# Overview of maximum atomic spin moments in crystals that contain phosphorus

The table lists the maximum atomic spin moments of 8 crystals that contain phosphorus, calculated with PBEsol in GPAW with local orbitals. Values of mean atomic mass follow from each formula and are not outputs of the calculations.

| crystal | structure | mean atomic mass (u) | max. spin moment of an atom (μB) |
|---|---|---|---|
| Ta2Co12P7 | P-6 | 61 | 0.43 |
| Hf2Co12P7 | P-6 | 61 | 0.56 |
| Ti2Co12P7 | P-6 | 49 | 0.63 |
| Ba4Co2P3Cl3 | C2/m | 72 | 1.29 |
| Fe2BiPO6 | R3m | 45 | 3.40 |
| Mn2PCl | P3m1 | 44 | 3.61 |
| Mn2PBr | P3m1 | 55 | 3.78 |
| Mn2PI | P3m1 | 67 | 3.87 |

Across the table, knowing the mean atomic mass of a crystal says little about its maximum atomic spin moment. Averaged over the 4 crystals that contain cobalt, the maximum atomic spin moment is 0.73 μB, compared with 3.67 μB for the rest. Of all entries, Mn2PI has the largest maximum atomic spin moment, 3.87 μB, and Ta2Co12P7 the smallest, 0.43 μB.